For each of 6 films that contain gold, density of states near the Fermi level and work function are given. These were obtained with AM05, run in SIESTA. The geometries used here come from an earlier relaxation with PBEsol.

| crystal | crystal structure | film | DOS within 0.2 eV of the Fermi level (states/eV per atom) | work function (eV) |
|---|---|---|---|---|
| In4Au(100) | C2/m | 12.1 Å | 0.41 | 3.9 |
| AgAuPdSn(100) | Pmn2_1 | 9.4 Å | 0.40 | 4.6 |
| CoAu(111) | – | 8 Å, Au at the surface | 0.42 | 5.3 |
| TiAu2(001) | I4/mmm | 16.9 Å | 1.01 | 5.0 |
| Li2GaAu(110) | F-43m | 4.4 Å | 0.27 | 2.9 |
| InAu3BiSb(010) | P2_1/m | 8.2 Å | 0.34 | 3.9 |

Of all entries, CoAu(111) has the largest work function (5.3 eV) and Li2GaAu(110) the smallest (2.9 eV). Where the work function is larger, the density of states near the Fermi level is usually higher as well. The trend is not followed by AgAuPdSn(100) and In4Au(100). The work function of AgAuPdSn(100) is larger (4.6 eV, against 3.9 eV for In4Au(100)), while the density of states near the Fermi level of AgAuPdSn(100), at 0.40 states/eV per atom, is lower than the 0.41 states/eV per atom of In4Au(100).